## Table of band gap, elastic constant C33, elastic constant C13 and elastic constant C12 for crystals that contain aluminium

For 6 crystals that contain aluminium, the band gap, elastic constant C33, elastic constant C13 and elastic constant C12 were calculated with PBEsol, using GPAW, and the results are collected in the following table.

```
crystal   structure  band gap (eV)  C33 (GPa)  C13 (GPa)  C12 (GPa)
TiAlWC        P-3m1           0.00     321.32      133.1       56.0
ScAlN2       P4/mmm           0.60     412.14      132.0       67.3
Al2GaF9      P4/mmm           4.93     316.64       36.6       37.2
AlCuSe2        R-3m           0.92     255.60       40.3       29.3
TiAl5Co      P4/mmm           0.00     238.54       67.4       50.7
Al4GaAs5        I-4           1.35     108.19       54.0       45.3
```

The elastic constant C13 and the band gap tend to move in opposite directions: where the elastic constant C13 is higher, the band gap is usually smaller. ScAlN2 and TiAl5Co form an exception: with elastic constant C13 values of 132.0 GPa and 67.4 GPa, the band gap of ScAlN2 (0.60 eV) is larger than that of TiAl5Co (0.00 eV).